This table gives volume per atom and maximum atomic spin moment for 13 crystals that contain europium. Calculations done in VASP at the PBE+U level. Not computed: mean atomic mass. It is fixed by the formula.

```
crystal,volume per atom (Å³),max. spin moment of an atom (μB),mean atomic mass (u)
EuGd2S4 (I-42d),22.34,6.87,85.0
Eu2Ag2Pb (P4_2/mnm),29.21,6.76,145.4
EuZnCd4 (P-62m),24.17,6.75,111.2
Eu6Ag23P (Fm-3m),21.99,6.74,114.1
EuBClF4 (Pmn2_1),15.31,6.74,39.2
EuBiClO2 (Cmcm),20.73,6.73,85.7
LiEuRh (Pnma),21.14,6.73,87.3
LaEu2Zn4Pd4 (Immm),20.90,6.72,102.7
EuRh2Si (P6_3/mmc),17.75,6.71,96.5
EuTa2Bi2O9 (Aea2),14.37,6.71,76.8
Eu2MgMoO6 (Fm-3m),12.64,6.71,52.0
EuAl2Co3 (P6/mmm),15.58,6.70,63.8
K2EuNb2O7 (I4/mmm),15.01,6.65,44.0
```

EuGd2S4 has the largest maximum atomic spin moment in the table, 6.87 μB. K2EuNb2O7 has the smallest, 6.65 μB. Sorting by volume per atom roughly sorts by maximum atomic spin moment too. A larger volume per atom mostly goes with a larger maximum atomic spin moment.

One case that does not fit: LaEu2Zn4Pd4 against EuBClF4. The volume per atom of LaEu2Zn4Pd4 is larger (20.90 Å³ against 15.31 Å³). Its maximum atomic spin moment is smaller (6.72 μB against 6.74 μB). EuAl2Co3 and EuTa2Bi2O9 are another exception. EuAl2Co3 has the larger volume per atom (15.58 Å³ against 14.37 Å³), but its maximum atomic spin moment is smaller (6.70 μB against 6.71 μB). Split the table. The 4 crystals that contain oxygen have a mean maximum atomic spin moment of 6.70 μB. The remaining ones have 6.75 μB.